For 6 point defects in crystals that contain zinc, the maximum atomic spin moment, change in volume per atom and maximum gap near the Fermi level were calculated with PBEsol, using the unnamed code, and the results are collected in the following table.

```
crystal,crystal structure,defect,max. spin moment of an atom (μB),change in volume (%),max. gap near the Fermi level (eV)
ZnSi2SnO7,C2,"Sb-doped, cell of 33 atoms",0.138,3.683,1.92
Mg2ZnCd3O6,Cm,"Ag-doped, cell of 24 atoms",0.248,-1.221,0.21
ZnO,wurtzite,6.25% N,0.256,-0.122,0.57
Mg2Zn5O7,R3m,"Ag-doped, cell of 42 atoms",0.269,1.226,0.76
ZnS,P6_3mc,"Co-doped, cell of 32 atoms",2.174,-0.676,0.65
ZnTe,zinc blende,"Cr-doped, cell of 32 atoms",3.606,0.311,0.68
```

The maximum gap near the Fermi level and the change in volume per atom are seen to rise together in most cases, so that crystals with a larger maximum gap near the Fermi level tend to show a larger change in volume per atom. The trend does not hold for Co-doped ZnS and ZnO with 6.25% N: although Co-doped ZnS has the larger maximum gap near the Fermi level of the two (0.65 eV against 0.57 eV), its change in volume per atom of -0.676 % is smaller than the -0.122 % of ZnO with 6.25% N. At one end of the range lies Sb-doped ZnSi2SnO7, whose change in volume per atom of 3.683 % is the largest in the table. At the other end lies Ag-doped Mg2ZnCd3O6, with -1.221 %.